## Density, volume per atom and density of states near the Fermi level of crystals with the cubic Laves structure from calculation

We calculated the density, volume per atom and density of states near the Fermi level of 8 crystals with the cubic Laves structure with PBE as implemented in GPAW, and the table that follows reports the values obtained. The column giving the mean atomic mass is determined by the formula of each crystal rather than by the calculations.

\begin{tabular}{lrrrr}
\hline
crystal & density (g/cm³) & volume per atom (Å³) & mean atomic mass (u) & DOS within 0.2 eV of the Fermi level (states/eV per atom) \\
\hline
CaPt2 & 12.435 & 19.2 & 143.4 & 0.70 \\
Hf2Cu & 11.110 & 21.0 & 140.2 & 0.86 \\
LuCo2 & 10.972 & 14.8 & 97.6 & 1.15 \\
CaPd2 & 7.243 & 19.3 & 84.3 & 0.57 \\
MgCd2 & 6.096 & 22.6 & 83.0 & 0.31 \\
ZrNi2 & 8.209 & 14.1 & 69.5 & 1.03 \\
YCo2 & 7.425 & 15.4 & 68.9 & 1.15 \\
CaNi2 & 5.601 & 15.6 & 52.5 & 0.93 \\
\hline
\end{tabular}

The density of states near the Fermi level and the volume per atom broadly move in opposite directions, so that crystals whose density of states near the Fermi level is higher usually have a smaller volume per atom. Not all crystals follow the trend, as YCo2 and ZrNi2 show. The density of states near the Fermi level is higher for YCo2 (1.15 states/eV per atom versus 1.03 states/eV per atom), but the volume per atom of YCo2, 15.4 Å³, is larger than that of ZrNi2, 14.1 Å³. The calculated volume per atom reaches its largest value for MgCd2, namely 22.6 Å³, and its smallest for ZrNi2, namely 14.1 Å³. PBE usually gives volumes slightly larger than measured, and so densities slightly too low.